For 11 films with (001) faces that contain oxygen, the mean nearest-neighbour distance and surface energy given below were calculated with SevenNet-0 using SevenNet.

```
crystal	crystal structure	film	mean nearest-neighbour distance (Å)	surface energy (J/m²)
RbBiO2(001)	C2/c	12.6 Å	2.296	0.281
BiPO4(001)	Cmcm	3.6 Å	1.666	0.314
Cd4HgO5(001)	I4/m	7.1 Å	2.345	0.490
ZnSnO3(001)	C2/m	6.0 Å	1.959	0.583
Sr2VO4(001)	I4/mmm	6.4 Å	2.130	0.600
LaNbO4(001)	I4_1/a	8.6 Å	1.979	0.628
TaAlO4(001)	C2/m	6.2 Å	1.875	0.658
Ga2O3(001)	C2/m	11.3 Å	1.870	0.971
CdSnO3(001)	Pnma	8.3 Å	2.117	1.036
IrO2(001)	Pa-3	9.7 Å	1.957	1.044
ZrHfO4(001)	P2_1/c	8.0 Å	2.028	1.291
```

Of all entries, ZrHfO4(001) has the highest surface energy (1.291 J/m²) and RbBiO2(001) has the lowest (0.281 J/m²). Sorting the crystals by mean nearest-neighbour distance gives no clear pattern in their surface energy. With mean nearest-neighbour distances of 2.130 Å and 2.117 Å, Sr2VO4(001) and CdSnO3(001) are almost equal in this respect. Their surface energies, 0.600 J/m² and 1.036 J/m², are not.